I ran r2SCAN+D3(BJ) calculations in VASP 6.6.1 for 8 crystals that contain phosphorus, and the table below gives the minimum direct gaps that came out of them. The crystal structures themselves had been relaxed beforehand with r2SCAN. The mean atomic mass follows from the formula of each crystal and is not one of the calculated results.

| crystal | structure | minimum direct gap (eV) | mean atomic mass (u) |
|---|---|---|---|
| B2AsP | Pm | 1.4 | 31.9 |
| Al2SbP | R3m | 0.8 | 51.7 |
| Al2AsP | P-4m2 | 1.8 | 40.0 |
| Ga3InAs2P2 | Cm | 1.1 | 67.0 |
| Al3GaIn2As3P3 | Cm | 1.8 | 58.2 |
| Ca2PI | R-3m | 2.2 | 59.5 |
| Al4SbAs2P | P3m1 | 0.9 | 51.3 |
| Al3Sb2P | Imm2 | 1.2 | 59.2 |

Sorting the table by mean atomic mass does not bring the minimum direct gap into any recognisable order. Of all the crystals in the table, Ca2PI has the largest minimum direct gap, at 2.2 eV, while Al2SbP has the smallest, at 0.8 eV.

With a mean atomic mass of 59.5 u, Ca2PI is almost level with Al3Sb2P at 59.2 u, but the minimum direct gap is 2.2 eV for Ca2PI and 1.2 eV for Al3Sb2P. Among the crystals that contain antimony, of which there are 3, the mean minimum direct gap comes to 1.0 eV. The other crystals have a mean of 1.7 eV.